The numbers below are calculated, not measured: transverse speed of sound and longitudinal speed of sound for 13 crystals that contain tin, obtained with MACE-MPA-0 in MACE.

| crystal | transverse speed of sound (km/s) | longitudinal speed of sound (km/s) |
|---|---|---|
| GeSnPb3 (Cm) | 1.02 | 2.3 |
| Sc2SnPbO6 (R3) | 2.95 | 5.8 |
| Mg4SiSnO8 (F-43m) | 4.44 | 8.1 |
| Sr2NbSnO6 (P4/mmm) | 3.53 | 6.3 |
| Hf4Cd3SnO12 (Im-3) | 3.04 | 5.7 |
| Ge3Sn5Pb4 (P3m1) | 1.05 | 2.6 |
| HfRu2Sn (Heusler) | 2.91 | 5.4 |
| CdSnAs2 (R-3m) | 1.89 | 3.7 |
| FeRu2Sn (Heusler) | 2.79 | 5.4 |
| RbSn2As3O12 (R-3) | 2.85 | 4.6 |
| Li4SnO4 (Cmcm) | 3.44 | 6.2 |
| ZrHfSiSnO8 (Pmmm) | 3.80 | 7.2 |
| CuAgSnBi (P3m1) | 1.33 | 2.9 |

Transverse speed of sound and longitudinal speed of sound broadly move in the same direction in this set: a higher transverse speed of sound tends to come with a higher longitudinal speed of sound. For Hf4Cd3SnO12 and Sc2SnPbO6, the transverse speed of sound is 3.04 km/s and 2.95 km/s, and the longitudinal speed of sound is 5.7 km/s and 5.8 km/s. Here the crystal with the higher transverse speed of sound has the lower longitudinal speed of sound, against the tendency. The highest transverse speed of sound in the table belongs to Mg4SiSnO8 (4.44 km/s). The lowest belongs to GeSnPb3 (1.02 km/s).

Keep in mind that calculations like these do not tell you whether all of these crystals can be made. Some of them exist only on paper.